Below you will find 10 point defects in crystals that contain germanium, together with their maximum gap near the Fermi level and maximum atomic spin moment. These numbers were calculated using VASP and HSEsol. The crystal structures used here had already been relaxed with r2SCAN, which is a different method.

| crystal | crystal structure | defect | max. gap near the Fermi level (eV) | max. spin moment of an atom (μB) |
|---|---|---|---|---|
| SiGeO4 | Cmmm | Ge vacancy, cell of 23 atoms | 2.589 | 0.494 |
| Zr3GeO8 | I-42m | Ta-doped, cell of 24 atoms | 4.016 | 0.687 |
| GeSn3O8 | Cmmm | V-doped, cell of 24 atoms | 3.037 | 1.003 |
| Ca3GeO | Pm-3m | Cl-doped, cell of 40 atoms | 0.231 | 0.014 |
| Zr3Ge3N8 | C2 | Ga-doped, cell of 28 atoms | 2.061 | 0.259 |
| HfGe5N8 | I-4 | Al-doped, cell of 28 atoms | 2.907 | 0.073 |
| Si3Ge2SnN8 | C2 | In-doped, cell of 28 atoms | 1.958 | 0.425 |
| Ge3N4 | I-43d | C-doped, cell of 28 atoms | 2.320 | 0.407 |
| GeC | P3m1 | 20% Sb | 1.204 | 0.409 |
| SiGe | zinc blende | Mn-doped, cell of 32 atoms | 0.222 | 3.994 |

In this table, the maximum gap near the Fermi level and the maximum atomic spin moment show no clear relation to each other. Of the crystals in the table, Ta-doped Zr3GeO8 has the largest maximum gap near the Fermi level, at 4.016 eV, and Mn-doped SiGe has the smallest, at 0.222 eV.